**Computed Young's modulus, entropy at 298 K and mean nearest-neighbour distance, crystals that contain germanium**

For 14 crystals that contain germanium, the Young's modulus, entropy at 298 K and mean nearest-neighbour distance below were calculated with PET-OMAD-S in UPET 0.3.1.

| crystal | structure | Young's modulus (GPa) | entropy at 298 K (J/(K·mol of atoms)) | mean nearest-neighbour distance (Å) |
|---|---|---|---|---|
| MgGeN2 | I-42d | 196.6 | 15.0 | 1.925 |
| CaMgGe2O6 | R-3 | 164.5 | 16.1 | 1.940 |
| GeSnO4 | I4_1md | 240.6 | 16.8 | 1.913 |
| ZnGeN2 | R-3m | 266.8 | 19.6 | 2.077 |
| Si7Ge | P3m1 | 121.5 | 22.1 | 2.357 |
| LiAlGe | half-Heusler | 105.7 | 25.1 | 2.579 |
| Ni3Ge | Cu3Au type | 243.4 | 28.9 | 2.491 |
| Hf2Ni2GeSn | P-4m2 | 186.7 | 32.7 | 2.555 |
| ZrPdGe | half-Heusler | 120.7 | 33.1 | 2.638 |
| YGe | Cmcm | 131.0 | 35.1 | 2.796 |
| CaGe | Cmcm | 84.2 | 35.2 | 2.824 |
| CaGe2 | CdI2 type | 69.4 | 37.0 | 2.687 |
| LiTlGe | half-Heusler | 54.2 | 39.6 | 2.779 |
| GeTe | R3m | 67.2 | 44.0 | 2.836 |

ZnGeN2 has the highest Young's modulus in the table, 266.8 GPa. LiTlGe has the lowest Young's modulus, 54.2 GPa. Where the mean nearest-neighbour distance is larger, the Young's modulus tends to be lower. The tendency does not hold for Ni3Ge against CaMgGe2O6. With a mean nearest-neighbour distance of 2.491 Å against 1.940 Å, Ni3Ge still has a Young's modulus of 243.4 GPa, which is higher than the 164.5 GPa of CaMgGe2O6.